**Computed band gaps for crystals that contain nitrogen**

Calculated with HSE06+D3(BJ) in VASP, the band gaps of 18 crystals that contain nitrogen are summarized in the following table. Each structure had been relaxed with PBE before the present calculations. The column of mean atomic masses follows from the composition alone and required no calculation.

```
crystal,band gap (eV),mean atomic mass (u)
Ga6As3P2N (P31m),0.4,59.92
BeSiN2 (Pna2_1),6.5,16.28
NdN (rock salt),0.4,79.12
ZnSiN2 (P3m1),1.9,30.37
AlB2N3 (Cmc2_1),5.5,15.10
MgSnN2 (P-6m2),0.0,42.76
SrZn2N2 (P-3m1),1.5,49.28
CaZn2N2 (P-3m1),1.7,39.77
GaN (rock salt),1.6,41.87
GaN (wurtzite),3.0,41.87
In6As3P2N (P31m),0.0,82.47
GaN (zinc blende),2.8,41.87
Al2Ga2P3N (Pm),1.8,37.54
GdInN2 (R-3m),2.1,75.02
GaN (NiAs type),2.4,41.87
MgSiN2 (P3m1),2.7,20.10
AlIn5N6 (P3m1),0.8,57.09
ZnIn4SiN6 (Cm),1.1,53.07
```

A higher mean atomic mass mostly goes together with a smaller band gap. For GdInN2 and MgSnN2, the trend does not hold: the mean atomic mass is 75.02 u for GdInN2 and 42.76 u for MgSnN2, whereas the band gap is 2.1 eV and 0.0 eV, respectively, so the band gap of GdInN2 is larger.

Whether each of these crystals can actually be made is not established by such calculations. Some are known only on paper.